For 18 oxygen interstitials, I computed the defect formation energy, maximum shift of a host atom and gap between filled and empty levels with VASP at the PBEsol level, and the results are collected in the following table.

| crystal | crystal structure | defect | defect formation energy (eV) | max. shift of a host atom (Å) | gap between filled and empty levels (eV) |
|---|---|---|---|---|---|
| MgNi4O8 | R-3m | O interstitial, cell of 27 atoms | 1.22 | 0.2 | 0.00 |
| CoSi | P2_13 | O interstitial, cell of 33 atoms | 2.32 | 0.2 | 0.00 |
| Ba2ZnN2 | I4/mmm | O interstitial, cell of 26 atoms | -1.56 | 0.2 | 0.00 |
| HfSiO4 | Cmmm | O interstitial, cell of 25 atoms | 2.48 | 0.3 | 2.02 |
| Ba3ZrTi2O9 | P-3m1 | O interstitial, cell of 31 atoms | 4.24 | 0.3 | 1.11 |
| ScAlCu2O4 | P2/m | O interstitial, cell of 33 atoms | -0.33 | 0.4 | 0.28 |
| GaIn3P4 | P-43m | O interstitial, cell of 33 atoms | -1.57 | 0.5 | 0.79 |
| Al3BAs2P2 | P3m1 | O interstitial, cell of 33 atoms | -2.74 | 0.5 | 0.45 |
| Si3Sn | P-4m2 | O interstitial, cell of 33 atoms | -3.03 | 0.5 | 0.28 |
| CdPbSeS | R3m | O interstitial, cell of 29 atoms | -0.77 | 0.6 | 0.66 |
| Ba2ZrTiO6 | P4mm | O interstitial, cell of 31 atoms | 1.23 | 0.6 | 2.48 |
| ScGaN2 | P3m1 | O interstitial, cell of 37 atoms | -0.52 | 0.6 | 1.90 |
| GaAl3N4 | Pm-3m | O interstitial, cell of 33 atoms | 1.66 | 0.6 | 1.82 |
| MgGa2O4 | spinel | O interstitial, cell of 29 atoms | 2.00 | 0.7 | 2.38 |
| AlGaO3 | R-3 | O interstitial, cell of 41 atoms | 3.14 | 0.7 | 3.51 |
| AlAs | wurtzite | O interstitial, cell of 37 atoms | -1.70 | 0.7 | 1.40 |
| MgZn3O4 | Pm | O interstitial, cell of 33 atoms | 1.27 | 0.8 | 1.43 |
| Mg4ZrTiO8 | C2/m | O interstitial, cell of 29 atoms | 1.19 | 0.8 | 2.81 |

The 5 crystals that contain gallium have a mean gap between filled and empty levels of 2.08 eV, and the others one of 0.99 eV. Crystals with a larger maximum shift of a host atom mostly have a larger gap between filled and empty levels as well. The tendency does not hold for the O interstitial in CdPbSeS and the O interstitial in HfSiO4. The maximum shift of a host atom is 0.6 Å for the O interstitial in CdPbSeS and 0.3 Å for the O interstitial in HfSiO4, so it is larger for the O interstitial in CdPbSeS, whereas the gap between filled and empty levels of the O interstitial in CdPbSeS (0.66 eV) is smaller than that of the O interstitial in HfSiO4 (2.02 eV). The O interstitial in MgZn3O4 and the O interstitial in Ba2ZrTiO6 form another exception. In my results the maximum shift of a host atom of the O interstitial in MgZn3O4 is 0.8 Å and that of the O interstitial in Ba2ZrTiO6 is 0.6 Å, making it the larger maximum shift of a host atom of the two. The gap between filled and empty levels of the O interstitial in MgZn3O4, however, is 1.43 eV, which is smaller than the 2.48 eV found for the O interstitial in Ba2ZrTiO6.

The defects are neutral, and their energies refer to atoms exchanged with the pure elements.